### Shear modulus, elastic constant C44, mean nearest-neighbour distance and density of crystals that contain titanium

This table gives shear modulus, elastic constant C44, mean nearest-neighbour distance and density for 11 crystals that contain titanium. They were computed in UPET 0.3.1 at the PET-OMat-S level.

| crystal | structure | shear modulus (GPa) | C44 (GPa) | mean nearest-neighbour distance (Å) | density (g/cm³) |
|---|---|---|---|---|---|
| TiW4 | R-3m | 88.13 | 92.82 | 2.73 | 16.18 |
| TiNbCu3 | I4mm | 38.34 | 74.05 | 2.59 | 7.74 |
| TiNb5CN5 | P4mm | 103.88 | 48.56 | 2.16 | 7.52 |
| TiAlCoNi | P4mm | 58.12 | 83.12 | 2.53 | 6.27 |
| Ti2AlNi2Sb | R3m | 72.66 | 75.05 | 2.46 | 6.05 |
| TiAs | P6_3/mmc | 68.46 | 111.88 | 2.57 | 5.84 |
| YTiSn | P4/nmm | 34.42 | 35.80 | 2.98 | 5.84 |
| ZrTi4N5 | I4/m | 141.49 | 124.07 | 2.10 | 5.75 |
| TiAl2Ni | Heusler | 29.37 | 40.05 | 2.64 | 4.71 |
| La4TiAs4C | P-6m2 | 10.94 | 12.66 | 2.51 | 4.69 |
| Mg4TiSiO8 | P3m1 | 49.84 | 56.39 | 1.84 | 3.18 |

- The highest elastic constant C44 in the table belongs to ZrTi4N5, at 124.07 GPa, and the lowest to La4TiAs4C, at 12.66 GPa.
- A higher elastic constant C44 is, as a rule, accompanied by a higher shear modulus.
- Compare TiAlCoNi and TiNb5CN5: the elastic constant C44 is 83.12 GPa for TiAlCoNi and 48.56 GPa for TiNb5CN5, while the shear modulus is 58.12 GPa and 103.88 GPa. So the crystal with the higher elastic constant C44 here has the lower shear modulus.